**Volume per atom and lattice parameter c in crystals of space group I4/mcm**

I calculated the volume per atom and lattice parameter c of 9 crystals of space group I4/mcm with optB86b-vdW, using VASP, and the table lists the results. I did not calculate the mean atomic mass: it follows from the formula alone.

| crystal | volume per atom (Å³) | mean atomic mass (u) | c (Å) |
|---|---|---|---|
| GaInTe2 | 29.693 | 109.9 | 6.789 |
| Al2Pt | 16.261 | 83.0 | 5.308 |
| Mn2P | 10.739 | 46.9 | 4.845 |
| InS | 24.938 | 73.4 | 6.624 |
| CuSn2 | 21.027 | 100.3 | 5.582 |
| Al2Cu | 14.740 | 39.2 | 4.865 |
| GaHgTe2 | 28.124 | 131.4 | 6.855 |
| PdPb2 | 23.460 | 173.6 | 5.847 |
| TlS | 25.988 | 118.2 | 6.892 |

I find the largest lattice parameter c for TlS and the smallest for Mn2P, at 6.892 Å and 4.845 Å respectively. On the whole, the lattice parameter c is larger where the volume per atom is larger. The lattice parameter c of GaInTe2 is smaller than that of TlS (6.789 Å against 6.892 Å), even though GaInTe2 has the larger volume per atom (29.693 Å³ against 25.988 Å³).